We calculated band gap and extinction coefficient at 589 nm for 6 crystals of four elements. The method was r2SCAN and the program was VASP. The results are collected in the table below.

```
crystal     structure  band gap (eV)  extinction coefficient at 589 nm
Cu2HgSnSe4      I-42m           0.00                             1.135
CaAg2SiS4        I222           0.91                             0.027
Lu2YAlN        P4/mmm           0.00                             3.179
Ba2ZrHfO6      P4/mmm           3.83                             0.000
SrCaZr2O6      P4/mmm           3.88                             0.000
Sc2AlAg3O6       C2/m           2.27                             0.000
```

On the whole, a higher extinction coefficient at 589 nm goes with a smaller band gap in this table. A few crystals may not follow this. It helps to look at a subset. Among the crystals, 3 contain oxygen. Their mean extinction coefficient at 589 nm is 0.000, against 1.447 for the remaining ones.